A table of crystals that contain strontium and their band gaps

For a first look at crystals that contain strontium, the table shows the band gaps of 18 of them, as calculated with HSE06@PBE in GPAW. A different method, PBE, was used earlier to relax the crystal structures. The mean atomic mass only depends on which atoms are in the formula, so it is not part of the calculated results.

```
crystal                 band gap (eV)  mean atomic mass (u)
Sr2TaSbO6 (I4/m)                  3.0                 57.39
Sr2TaInO6 (P4/mmm)                2.5                 56.70
SrSn2PbO6 (P4/mmm)                2.8                 62.82
BaSrCaMgSn2O8 (P3m1)              3.7                 46.77
Sr2NbGaO6 (Fm-3m)                 5.3                 43.39
Sr4TaNbAl2O12 (I4/mmm)            2.8                 43.51
SrCaZr2O6 (Amm2)                  5.4                 40.61
SrCaHf2O4F4 (Pm)                  6.4                 52.06
BaSr2Zr3O9 (P-3m1)                5.1                 48.68
SrBr2 (Pnma)                      5.5                 82.48
Ba3SrI4F4 (I4mm)                  5.2                 90.27
Sr2GaSbO6 (I4/m)                  2.7                 46.27
BaSrTeO (P4/mmm)                  2.7                 92.14
Sr2MgWO6 (I4/m)                   4.7                 47.94
Sr2AlSbO6 (Fm-3m)                 3.6                 42.00
Sr3ZnPtO6 (R-3c)                  4.1                 56.30
Sr2NbAlO6 (P4/mmm)                2.5                 39.11
SrZrO3 (Cm)                       5.4                 45.37
```

The mean atomic mass does not follow the band gap in any clear way for these crystals. BaSr2Zr3O9 and Ba3SrI4F4 are close in band gap, 5.1 eV against 5.2 eV, yet they differ clearly in mean atomic mass, 48.68 u against 90.27 u. If you take only the 3 crystals that contain tantalum, their band gap averages 2.8 eV, compared with 4.3 eV for the rest.